Maximum shift of a host atom and outward shift of the neighbours across a set of point defects in crystals that contain aluminium

The table below lists the maximum shift of a host atom and outward shift of the neighbours of 8 point defects in crystals that contain aluminium, all calculated with PET-OMat-S in UPET 0.3.1.

```
crystal,crystal structure,defect,max. shift of a host atom (Å),mean outward shift of neighbours (Å)
Y3ScAl4In4N12,P3m1,"Y-on-In antisite (site 1 of 2), cell of 24 atoms",0.100,0.027
Al2Pt,antifluorite,"Al vacancy, cell of 47 atoms",0.035,0.016
AlCuSe2,I-42d,"Cu-on-Al antisite, cell of 32 atoms",0.101,-0.015
AlCoCu2,R-3m,"Al vacancy, cell of 35 atoms",0.059,-0.026
AlFeCo2,Heusler,"Al vacancy, cell of 31 atoms",0.052,-0.052
Al3Ga2In2Sb7,R3m,"Ga-on-In antisite (site 1 of 2), cell of 42 atoms",0.140,-0.128
AlGa4Sb5,R3m,"Sb vacancy (site 3 of 5), cell of 29 atoms",0.653,-0.156
Al2Ga2InSb5,R3m,"Sb vacancy (next to 1 Ga and 3 In), cell of 29 atoms",0.599,-0.304
```

Compare the maximum shift of a host atom with the outward shift of the neighbours: where the first is larger, the second is usually smaller. The Y-on-In antisite in Y3ScAl4In4N12 and the Al vacancy in AlFeCo2 go against this. The maximum shift of a host atom is larger for the Y-on-In antisite in Y3ScAl4In4N12 (0.100 Å) than for the Al vacancy in AlFeCo2 (0.052 Å), whereas the outward shift of the neighbours of the Y-on-In antisite in Y3ScAl4In4N12, 0.027 Å, is larger than that of the Al vacancy in AlFeCo2, -0.052 Å.

If we take only the 3 crystals that contain gallium, we find a mean outward shift of the neighbours of -0.196 Å, compared with -0.010 Å for all others. The outward shift of the neighbours is largest for the Y-on-In antisite in Y3ScAl4In4N12, at 0.027 Å, and smallest for the Sb vacancy in Al2Ga2InSb5, at -0.304 Å.